# Calculated distance to the site's neighbours and change in volume per atom of point defects in crystals that contain silicon

Calculated distance to the site's neighbours and change in volume per atom (method MACE-MPA-0, code MACE) are tabulated for 20 point defects in crystals that contain silicon.

| crystal | crystal structure | defect | mean distance to neighbours (Å) | change in volume (%) |
|---|---|---|---|---|
| Ba3Si4 | P4_2/mnm | La-doped, cell of 28 atoms | 3.2700 | -2.270 |
| MnAl2Si | P6_3/mmc | Sn-doped, cell of 32 atoms | 2.7527 | 1.661 |
| CoIr2Si6 | P-3m1 | As-doped, cell of 36 atoms | 2.7488 | 0.879 |
| SiGe2Sn | R3m | 14.3% Bi | 2.7062 | 0.764 |
| ZrTi2TaSi8 | Pmm2 | 6.25% Sb | 2.6841 | 2.782 |
| PdPtSi2 | P2_1/m | 25% Ge | 2.6698 | 2.686 |
| TiCoNiSi6 | P3m1 | 4.17% Ga | 2.5684 | 0.602 |
| Ag2HgSiSe2S2 | C2 | Te-doped, cell of 32 atoms | 2.5488 | 1.272 |
| Co3NiSi8 | Pmmm | Pt-doped, cell of 24 atoms | 2.4879 | 2.803 |
| Si3GeO8 | P2/m | 12.5% P | 2.4306 | 46.654 |
| Si7Sn | P-4m2 | 7.14% Ga | 2.4249 | 1.560 |
| TiSiO4 | Pmn2_1 | 6.25% As | 2.2720 | 7.273 |
| SiGeN2O | Cm | 8.33% S | 2.1988 | 3.070 |
| HfSiGe2O8 | Pmmm | In-doped, cell of 36 atoms | 2.1325 | 3.919 |
| Ge2SiN4 | Pm | S-doped, cell of 28 atoms | 2.1305 | 3.398 |
| CdSiP2 | I-42d | N-doped, cell of 32 atoms | 2.1263 | -3.533 |
| Si3Ge3N8 | R3 | In-doped, cell of 28 atoms | 2.1021 | 2.954 |
| TaSiC2 | P6_3mc | N-doped, cell of 32 atoms | 1.9950 | -0.629 |
| MoSiC2 | P-4m2 | 12.5% Cr | 1.9431 | -0.917 |
| Si2N2O | Cmc2_1 | W-doped, cell of 60 atoms | 1.9344 | 1.830 |

There is no clear relation between distance to the site's neighbours and change in volume per atom in this table.